**Worked example with films that contain manganese and their surface energy and mean nearest-neighbour distance**

Each row of the table below is one of 14 films that contain manganese. The columns give the surface energy and mean nearest-neighbour distance, which we calculated with PET-OMat-S in UPET.

```
crystal,crystal structure,film,surface energy (J/m²),mean nearest-neighbour distance (Å)
RbMnBr3(10-10),P6_3/mmc,13.2 Å,0.05,2.88
LaMn2Si2(101),I4/mmm,11.1 Å,1.61,2.49
Mn2Al(101),I4/mmm,10.5 Å,2.61,2.41
MnSi(001),P2_13,4.5 Å,2.02,2.35
MnSb(10-10),NiAs type,7.1 Å,0.77,2.68
Mn2NiAu(110),P4/mmm,4.2 Å,1.35,2.52
MnAl2FeSn2(001),P-4m2,12.0 Å,0.71,2.60
Mn2CoNi(110),P4/mmm,6.1 Å,2.11,2.44
Mn2As(100),P4/nmm,3.6 Å,1.29,2.48
ScMnNi2P2(010),Pmc2_1,13.7 Å,1.57,2.34
MnInCu4(10-10),P6_3mc,4.2 Å,1.19,2.52
MnFeTe2(11-20),P-3m1,6.2 Å,0.54,2.58
MnCdTe2(11-20),P-3m1,4.2 Å,0.04,2.86
MnW(010),Cmmm,12.8 Å,2.81,2.58
```

As a rule, a higher surface energy went along with a smaller mean nearest-neighbour distance in this table. The rule was a tendency, and it had exceptions. Not all crystals followed this. Compared with ScMnNi2P2(010), MnW(010) had a higher surface energy, 2.81 J/m² against 1.57 J/m², and still a larger mean nearest-neighbour distance, 2.58 Å against 2.34 Å. Looking down the surface energy column, we found the largest value for MnW(010) (2.81 J/m²) and the smallest for MnCdTe2(11-20) (0.04 J/m²).